This table contains lattice parameter a and effective hole mass of 9 crystals of space group R-3c. The values come from LDA calculations run in GPAW.

| crystal | a (Å) | hole mass (mₑ) |
|---|---|---|
| TaAgO3 | 5.4096 | 1.602 |
| In2S3 | 6.5100 | 0.646 |
| Al2S3 | 5.9860 | 0.681 |
| Ga2S3 | 6.0989 | 0.535 |
| LuBSe3 | 6.3430 | 0.427 |
| CdCO3 | 4.8985 | 1.506 |
| AlInO3 | 5.1384 | 1.598 |
| AlH3 | 4.2769 | 1.346 |
| NaPO3 | 4.8216 | 1.672 |

A larger effective hole mass mostly goes with a smaller lattice parameter a in this table. TaAgO3 and AlH3 do not follow this tendency. TaAgO3 has the larger effective hole mass (1.602 mₑ against 1.346 mₑ), but its lattice parameter a is larger (5.4096 Å against 4.2769 Å).

The series Al2S3 0.681 mₑ, Ga2S3 0.535 mₑ, In2S3 0.646 mₑ shows no steady trend in effective hole mass, although only one element changes down its group. Averaged over the 4 entries that contain oxygen, the effective hole mass is 1.595 mₑ, compared with 0.727 mₑ for the rest. The largest effective hole mass in the table belongs to NaPO3 (1.672 mₑ), the smallest to LuBSe3 (0.427 mₑ).